Below are the maximum atomic spin moment and surface energy of 9 films that contain silicon. All values come from calculations with PBE in VASP 6.6.1.

<table>
<tr><th>crystal</th><th>crystal structure</th><th>film</th><th>max. spin moment of an atom (μB)</th><th>surface energy (J/m²)</th></tr>
<tr><td>NdFeSi(100)</td><td>P4/nmm</td><td>4.1 Å</td><td>3.25</td><td>1.42</td></tr>
<tr><td>VSi3C4(11-20)</td><td>P3m1</td><td>4.7 Å</td><td>0.00</td><td>2.41</td></tr>
<tr><td>VFeCoSi(110)</td><td>F-43m</td><td>4.0 Å</td><td>0.38</td><td>2.15</td></tr>
<tr><td>PrAg2Si2(100)</td><td>I4/mmm</td><td>4.2 Å</td><td>2.12</td><td>1.15</td></tr>
<tr><td>LaCeAl2Si2(010)</td><td>Imm2</td><td>4.3 Å</td><td>0.93</td><td>1.17</td></tr>
<tr><td>CeSi(001)</td><td>Pnma</td><td>5.9 Å</td><td>0.98</td><td>1.17</td></tr>
<tr><td>Mn2SiGe(100)</td><td>P2_1</td><td>13.9 Å</td><td>2.91</td><td>1.46</td></tr>
<tr><td>EuCo2Si2(101)</td><td>I4/mmm</td><td>7.3 Å</td><td>6.49</td><td>1.73</td></tr>
<tr><td>FeRu2Si(110)</td><td>Heusler</td><td>6.3 Å</td><td>2.97</td><td>2.17</td></tr>
</table>

The maximum atomic spin moment ranges from 0.00 μB for VSi3C4(11-20) to 6.49 μB for EuCo2Si2(101). Between the surface energy and the maximum atomic spin moment, no clear relation can be seen in these results.